### Crystals that contain copper compared by mean nearest-neighbour distance, maximum zone-centre phonon frequency without LO shift and minimum optical phonon frequency

For 7 crystals that contain copper, the following table gives the mean nearest-neighbour distance, maximum zone-centre phonon frequency without LO shift and minimum optical phonon frequency as calculated with PET-MAD-S 1.6 in UPET. The mean atomic mass is included for reference and follows from the formula alone.

\begin{tabular}{lrrrr}
\hline
crystal & mean nearest-neighbour distance (Å) & mean atomic mass (u) & max. phonon at Γ, no LO shift (cm⁻¹) & min. optical phonon at Γ (cm⁻¹) \\
\hline
Al4CuPt (Cmmm) & 2.517 & 61.1 & 377 & -103 \\
K2CuBiF6 (P4/mmm) & 2.328 & 46.5 & 367 & -76 \\
GaCuTeSe (P3m1) & 2.448 & 85.0 & 277 & 47 \\
Cu2Pt (P-3m1) & 2.558 & 107.4 & 241 & 82 \\
CaCu2 (I4/mmm) & 2.634 & 55.7 & 215 & 133 \\
In2Cu (CdI2 type) & 2.694 & 97.7 & 190 & 62 \\
TaCu2W (Heusler) & 2.637 & 123.0 & 172 & 133 \\
\hline
\end{tabular}

The minimum optical phonon frequency and the maximum zone-centre phonon frequency without LO shift mostly pull in opposite directions here: a higher minimum optical phonon frequency usually comes with a lower maximum zone-centre phonon frequency without LO shift. Not every crystal fits, though. Cu2Pt has a higher minimum optical phonon frequency than In2Cu (82 cm⁻¹ against 62 cm⁻¹), yet a higher maximum zone-centre phonon frequency without LO shift (241 cm⁻¹ against 190 cm⁻¹).

In this table a negative phonon frequency stands for an imaginary one, which means the structure is not stable in this form.